Screening results: band gap, electron affinity and surface energy relative to the bulk and H2 for films with (11-20) faces that contain tin

For this screening we calculated the band gap, electron affinity and surface energy relative to the bulk and H2 of 10 films with (11-20) faces that contain tin using PBEsol as implemented in Quantum ESPRESSO, and the results are collected in the table.

```
crystal,crystal structure,film,band gap (eV),electron affinity (eV),surface energy against bulk and H2 (J/m²)
Si5Sn(11-20),P3m1,"7.9 Å, H-capped",1.09,3.579,0.088
Si2Ge3Sn(11-20),P3m1,"8.1 Å, H-capped",1.11,3.415,0.212
SiGe2Sn3(11-20),P3m1,"4.3 Å, H-capped",1.61,3.363,0.273
SiGe3Sn2(11-20),P3m1,"4.2 Å, H-capped",1.69,3.234,0.297
SiGeSn2(11-20),R3m,"4.3 Å, H-capped",1.68,3.234,0.329
Si3Sn(11-20),P3m1,"6.0 Å, H-capped",1.99,3.119,0.151
SiGe2Sn(11-20),R3m,"4.1 Å, H-capped",1.83,3.115,0.234
SiSn3(11-20),P3m1,"4.4 Å, H-capped",2.24,3.102,0.322
Si2GeSn(11-20),R3m,"4.1 Å, H-capped",1.93,3.061,0.170
Si3Ge2Sn(11-20),P3m1,"4.0 Å, H-capped",1.97,3.021,0.213
```

Sorting the table by electron affinity shows that the band gap mostly goes the other way, so a larger electron affinity tends to go with a smaller band gap. Not every crystal fits, though. Si3Sn(11-20) has an electron affinity of 3.119 eV against 3.061 eV for Si2GeSn(11-20), but its band gap, at 1.99 eV, is larger than the 1.93 eV of Si2GeSn(11-20). Si5Sn(11-20) stands out with the largest electron affinity in the table (3.579 eV), and Si3Ge2Sn(11-20) has the smallest electron affinity (3.021 eV).